**Density of states near the Fermi level and Fermi velocity of crystals of two elements**

Collected below are 10 crystals of two elements and their density of states near the Fermi level and Fermi velocity, each value the result of an r2SCAN+D4 calculation in VASP 6.6.1. The structures themselves come from an earlier relaxation with r2SCAN.

| crystal | DOS within 0.2 eV of the Fermi level (states/eV per atom) | mean Fermi velocity (×10⁵ m/s) |
|---|---|---|
| AlCu (WC type) | 0.22 | 8.50 |
| CuAg (P3m1) | 0.27 | 11.87 |
| MgAg3 (Cu3Au type) | 0.28 | 12.79 |
| AgAu (P4/mmm) | 0.28 | 12.81 |
| LiIn (CsCl type) | 0.28 | 12.83 |
| NaBi (P4/mmm) | 0.34 | 11.41 |
| YbSi (Cmcm) | 0.35 | 4.35 |
| LuSi (Cmcm) | 0.42 | 5.52 |
| Ba2N (R-3m) | 0.52 | 3.15 |
| LaSi (Cmcm) | 0.82 | 3.29 |

Where the density of states near the Fermi level is higher, the Fermi velocity is mostly lower. The tendency has exceptions, among them MgAg3 and AlCu. Although the density of states near the Fermi level of MgAg3 is higher, at 0.28 states/eV per atom against 0.22 states/eV per atom, its Fermi velocity is higher: 12.79 ×10⁵ m/s against 8.50 ×10⁵ m/s.